# Table of crystals of three elements with volume per atom, net spin moment per atom and formation energy

The numbers below are calculated, not measured: volume per atom, net spin moment per atom and formation energy for 9 crystals of three elements, obtained with PBE in VASP. Only the mean atomic mass is not a result of the calculations, since it is just the formula weight divided by the number of atoms.

| crystal | structure | volume per atom (Å³) | net moment per atom (μB) | formation energy (eV/atom) | mean atomic mass (u) |
|---|---|---|---|---|---|
| Ti4Co7Ge6 | Im-3m | 13.2 | 0.00 | −0.506 | 61.2 |
| YCo3Pd2 | P6_322 | 15.2 | 0.80 | 0.000 | 79.8 |
| Sr14Fe3As12 | R3 | 29.2 | 0.41 | −0.906 | 79.1 |
| Fe2Co2Ni | Imm2 | 11.2 | 1.80 | 0.009 | 57.6 |
| Hf4NiRh | F-43m | 18.8 | 0.00 | −0.478 | 145.9 |
| La3CoNi2 | Pnma | 22.5 | 0.00 | −0.233 | 98.8 |
| CrMo3N4 | P2/m | 9.6 | 0.02 | −0.419 | 49.5 |
| LaMnCu5 | Pnma | 15.8 | 0.59 | −0.058 | 73.1 |
| La3Ni3Bi4 | I-43d | 24.8 | 0.00 | −0.647 | 142.9 |

The formation energy ranges from −0.906 eV/atom for Sr14Fe3As12 up to 0.009 eV/atom for Fe2Co2Ni. As a rough rule, crystals with a larger net spin moment per atom here also tend to have a higher formation energy, though not in every case. For Sr14Fe3As12 and La3CoNi2, the net spin moment per atom is 0.41 μB and 0.00 μB, and the formation energy is −0.906 eV/atom and −0.233 eV/atom. Here the crystal with the larger net spin moment per atom has the lower formation energy, against the tendency. Averaged over the 4 crystals that contain cobalt, the formation energy comes to −0.182 eV/atom, compared with −0.502 eV/atom for the remaining ones.